## Table of Young's modulus and volume per atom for crystals of three elements

Listed below are the Young's modulus and volume per atom of 15 crystals of three elements. The numbers come from calculations with PET-MAD-S 1.6+D3(BJ) as the method and UPET as the code.

\begin{tabular}{lrrr}
\hline
crystal & structure & Young's modulus (GPa) & volume per atom (Å³) \\
\hline
Ga6As5P & P3m1 & 105.9 & 22.0 \\
AlGa4As5 & I-4 & 102.3 & 22.5 \\
InAlSb2 & P-4m2 & 58.0 & 31.6 \\
Al5InP6 & C222 & 110.9 & 21.0 \\
AgBiF4 & R-3m & 69.2 & 15.3 \\
Cd8TeSe7 & P3m1 & 37.8 & 29.1 \\
W3Se2S4 & Cm & 91.6 & 18.7 \\
Al4GaP5 & Imm2 & 121.9 & 20.2 \\
MoSeS & R3m & 87.7 & 19.2 \\
Mo2TeSe3 & Pmc2\_1 & 81.1 & 21.9 \\
ScBiTe3 & R3m & 55.8 & 31.9 \\
ZrSeS & P2/m & 56.9 & 24.2 \\
Ga3InS4 & P3m1 & 54.2 & 22.5 \\
Ga3In2N5 & C2 & 214.3 & 12.8 \\
Ca3MgCl8 & C2/m & 29.4 & 26.1 \\
\hline
\end{tabular}

- In most pairs of crystals, the one with the higher Young's modulus has the smaller volume per atom.
- The Young's modulus of Ga6As5P is higher than that of AgBiF4, 105.9 GPa compared with 69.2 GPa, and still its volume per atom is larger: 22.0 Å³ for Ga6As5P, 15.3 Å³ for AgBiF4.
- Likewise, the Young's modulus of InAlSb2 is higher than that of Ga3InS4, with 58.0 GPa against 54.2 GPa, while the volume per atom of InAlSb2 is larger, at 31.6 Å³ against 22.5 Å³.
- ScBiTe3 and ZrSeS have nearly the same Young's modulus, 55.8 GPa and 56.9 GPa, but clearly different volume per atom: 31.9 Å³ against 24.2 Å³.